# Ionisation energy, band gap and mean nearest-neighbour distance of films that contain silicon

In this example we look at 7 films that contain silicon. For each of them the table gives the ionisation energy, band gap and mean nearest-neighbour distance, all calculated with PBEsol using GPAW 26.7.0.

```
crystal         crystal structure    film  ionisation energy (eV)  band gap (eV)  mean nearest-neighbour distance (Å)
SnSiO4(110)                C222_1   5.1 Å                    8.25            2.7                                 1.71
TiSiO4(100)                  Cmmm   6.2 Å                    7.83            3.2                                 1.76
SiSnC2(11-20)                 R3m   5.0 Å                    4.83            0.2                                 1.84
TiSiC2(11-20)              P6_3mc   4.8 Å                    4.48            0.2                                 1.88
Si2PbC3(11-20)               P3m1   6.6 Å                    5.09            0.4                                 1.89
Si3GeC2(100)                   C2  14.9 Å                    5.17            0.2                                 1.97
Si2GeC(100)                Pmn2_1   6.6 Å                    4.99            0.5                                 1.98
```

If we sort the table by ionisation energy, SnSiO4(110) comes out on top with 8.25 eV, and TiSiC2(11-20) sits at the bottom with 4.48 eV. As a rule of thumb for this table, a larger band gap mostly comes with a higher ionisation energy, even if not every pair of crystals follows it. We should not expect the rule to hold for every pair. For Si2GeC(100) and Si3GeC2(100), the band gap values are 0.5 eV and 0.2 eV, so Si2GeC(100) has the larger one, but the ionisation energy values are 4.99 eV and 5.17 eV, and the ionisation energy of Si2GeC(100) is lower.